Crystals that contain calcium: minimum optical phonon frequency, elastic constant C13, elastic constant C11 and bulk modulus

I used UPET 0.3.1 with PET-OMat-S+D3(BJ) to calculate the minimum optical phonon frequency, elastic constant C13, elastic constant C11 and bulk modulus of 9 crystals that contain calcium, and the table lists the results.

```
crystal        structure  min. optical phonon at Γ (cm⁻¹)  C13 (GPa)  C11 (GPa)  bulk modulus (GPa)
Cs5SrCaP3          I-4m2                             35.1      11.38      34.48                  21
BaCa2AsP            P4mm                             40.4      20.53      56.97                  28
CaLiSb            P4/nmm                             81.8      25.88      93.76                  41
CaReH9          P6_3/mmc                            −36.0      22.93      79.50                  42
CaMg2BiAs           P3m1                             82.0      27.49      84.34                  45
Sr2CaGa3Sn3H3         R3                             72.8      25.13     108.48                  46
CaMg2BiP            P3m1                            102.3      27.84      90.11                  49
Sr2CaGa3Si3H3         R3                             99.3      25.08     151.33                  57
Ca6SeS5            P-62m                            123.9      24.88     101.38                  58
```

- Of the crystals in the table, Ca6SeS5 has the highest bulk modulus (58 GPa) and Cs5SrCaP3 the lowest (21 GPa).
- Crystals with a higher minimum optical phonon frequency mostly have a higher bulk modulus as well.
- Compared with CaReH9, BaCa2AsP has a higher minimum optical phonon frequency, 40.4 cm⁻¹ against −36.0 cm⁻¹. Its bulk modulus, however, is lower: 28 GPa for BaCa2AsP and 42 GPa for CaReH9.
- The mean bulk modulus is 33 GPa for the 3 crystals that contain phosphorus and 48 GPa for the others.

As is customary, imaginary phonon frequencies appear in this table with a negative sign. A structure that has one is not stable in its present form. Whether each of these crystals can actually be made is not shown by such calculations. Some are known only on paper.